# Mean nearest-neighbour distance and density of crystals of three elements

This page collects 10 crystals of three elements together with their mean nearest-neighbour distance and density, which we calculated with SevenNet-l3i5 using SevenNet. Note on the columns: the mean atomic mass follows from the formula alone and does not depend on the calculations.

```
crystal   structure  mean nearest-neighbour distance (Å)  mean atomic mass (u)  density (g/cm³)
KNa2Se3        Amm2                               2.8165                  53.7            2.994
ZrMoN2        P-6m2                               2.2347                  53.8            7.883
ScAl3O6          R3                               1.9008                  22.2            3.895
LaRu2Si2     I4/mmm                               2.5730                  79.4            7.354
Ba2SrO3       P-3m1                               2.7199                  68.4            5.527
Lu2Zr2O7      Fd-3m                               2.1449                  58.6            7.476
Zr6FeTe2      P-62m                               2.8211                  95.4            7.397
Al6AsN5        P31m                               1.9568                  25.6            3.487
Ti3Al2Cu       P2/m                               2.7392                  43.5            4.663
Al5BN6         P3m1                               1.8137                  19.1            3.204
```

The mean nearest-neighbour distance ranges from 1.8137 Å for Al5BN6 up to 2.8211 Å for Zr6FeTe2. On the whole, the mean nearest-neighbour distance follows the mean atomic mass: where the mean atomic mass is higher, the mean nearest-neighbour distance tends to be larger too. The tendency does not hold for LaRu2Si2 and KNa2Se3. Although the mean atomic mass of LaRu2Si2 is higher (79.4 u against 53.7 u), its mean nearest-neighbour distance is smaller than that of KNa2Se3 (2.5730 Å against 2.8165 Å). A similar mean atomic mass does not guarantee a similar mean nearest-neighbour distance, as KNa2Se3 and ZrMoN2 show. Their mean atomic mass values are 53.7 u and 53.8 u, but their mean nearest-neighbour distance values are 2.8165 Å and 2.2347 Å.